Using VASP 6.6.1 with PBEsol, longitudinal speed of sound, volume per atom and elastic constant C12 were calculated for 6 crystals that contain selenium. The table gives the results.

| crystal | structure | longitudinal speed of sound (km/s) | volume per atom (Å³) | C12 (GPa) |
|---|---|---|---|---|
| In2HgSe4 | I-4 | 2.80 | 28.27 | 21.83 |
| Zn3HgSe4 | P-4m2 | 3.90 | 23.93 | 32.31 |
| ZnCd3SeS3 | R3m | 4.23 | 24.10 | 48.28 |
| WSe3 | P6/mmm | 4.33 | 31.79 | 31.76 |
| NiAsSe | P2_13 | 5.29 | 16.10 | 67.00 |
| CaSeO4 | I4_1/a | 5.83 | 12.34 | 68.88 |

Between CaSeO4 (12.34 Å³) and WSe3 (31.79 Å³) lies the whole spread of volume per atom in this table. Crystals with a higher elastic constant C12 mostly have a smaller volume per atom, though not in every case.

ZnCd3SeS3 and Zn3HgSe4 go against this: ZnCd3SeS3 has the higher elastic constant C12 (48.28 GPa against 32.31 GPa), yet its volume per atom is larger, 24.10 Å³ against 23.93 Å³. Zn3HgSe4 and WSe3 have nearly the same elastic constant C12 (32.31 GPa and 31.76 GPa) but clearly different volumes per atom: 23.93 Å³ and 31.79 Å³.